**Point defects in crystals that contain cadmium: substitution energy and change in volume per atom**

Here we turn to 14 point defects in crystals that contain cadmium, whose substitution energy and change in volume per atom were calculated with PET-OMat-S. All calculations were made in UPET, and the table below sets out the results.

```
crystal,crystal structure,defect,substitution energy (eV),change in volume (%)
CdHg2Te3,C2,"Cu-doped, cell of 24 atoms",0.6,-3.55
ZnCdSiGeO6,R3,"Cu-doped, cell of 40 atoms",1.6,-2.00
CdSiO3,R32,"Li-doped, cell of 40 atoms",-2.2,-1.35
Ti2ZnCdO6,R3,"Ga-doped, cell of 40 atoms",-0.2,-0.90
Al2CdSe4,I-4,"Au-doped, cell of 35 atoms",1.7,-0.44
MgCdTe2,P-4m2,"Ag-doped, cell of 32 atoms",1.7,-0.17
CdSnSe2,P4/mmm,"Ga-doped, cell of 32 atoms",0.1,0.10
Cd4Se3S,P-43m,"In-doped, cell of 32 atoms",0.3,0.51
CdSe,zinc blende,"In-doped, cell of 32 atoms",0.3,0.52
Cd5Te4Se,R3m,"Bi-doped, cell of 40 atoms",1.7,0.60
CdHgS2,P3m1,"Cl-doped, cell of 36 atoms",-0.8,1.17
CdAs2,I4_122,"In-doped, cell of 24 atoms",1.0,1.67
Cd2TeSe,R3m,"I-doped, cell of 28 atoms",0.3,2.89
CdSi2SnO7,C2,"In-doped, cell of 33 atoms",6.4,4.23
```

In this set of crystals, knowing the change in volume per atom tells us little about the substitution energy. The two show no clear connection. Of all the crystals in the table, In-doped CdSi2SnO7 has the largest change in volume per atom, 4.23 %, and Cu-doped CdHg2Te3 the smallest, -3.55 %. Here the defects carry no charge, and atoms added or removed are exchanged with the pure elements.